Using GPAW with PBE, we computed the mean nearest-neighbour distances of 7 crystals of two elements, and the table reports the results. Only the mean atomic mass is not a computed quantity here, as it is determined by the formula.

```
crystal  structure  mean atomic mass (u)  mean nearest-neighbour distance (Å)
BP            R-3m                  20.9                               1.8698
Nb3S4       P6_3/m                  58.1                               2.4805
Ga4Co        Im-3m                  67.6                               2.4154
Ga3In         Pmmm                  81.0                               2.9928
AgMo3       P4/mmm                  98.9                               2.7364
TaFe     CsCl type                 118.4                               2.6588
Au3W         Fm-3m                 193.7                               2.8303
```

The mean atomic mass and the mean nearest-neighbour distance broadly rise together: a higher mean atomic mass usually goes with a larger mean nearest-neighbour distance. Compared with Ga3In, TaFe has a higher mean atomic mass (118.4 u versus 81.0 u) but a mean nearest-neighbour distance that is smaller (2.6588 Å versus 2.9928 Å), contrary to the general tendency. The largest mean nearest-neighbour distance in the table belongs to Ga3In (2.9928 Å), and the smallest to BP (1.8698 Å).